Table of Debye temperature, shear modulus and longitudinal speed of sound for crystals of space group Imm2

Listed below are 9 crystals of space group Imm2 and their Debye temperature, shear modulus and longitudinal speed of sound, each computed in UPET with PET-OMAD-S.

```
crystal    elastic Debye temperature (K)  shear modulus (GPa)  longitudinal speed of sound (km/s)
In5SbAs4                          219.99                 23.4                                3.80
Cd3SeS2                           195.00                 15.2                                3.87
In3As2P                           248.82                 27.1                                4.16
GaIn2AsN2                         321.00                 39.7                                4.92
HfMoAs2                           371.88                 85.7                                5.19
TiWAsP                            447.66                103.7                                5.86
Si5Sn                             412.92                 39.7                                6.29
Ti3VCN                            647.56                101.9                                7.81
Ti2MoCN2                          747.46                153.7                                8.45
```

The longitudinal speeds of sound range from 3.80 km/s for In5SbAs4 to 8.45 km/s for Ti2MoCN2. In general, the Debye temperature is higher where the longitudinal speed of sound is higher. A counterexample is Cd3SeS2, whose longitudinal speed of sound (3.87 km/s) is higher than that of In5SbAs4 (3.80 km/s) but whose Debye temperature (195.00 K) is lower than the value for In5SbAs4 (219.99 K). Averaged over the 3 crystals that contain titanium, the longitudinal speed of sound is 7.37 km/s. For the remaining crystals the mean is 4.71 km/s.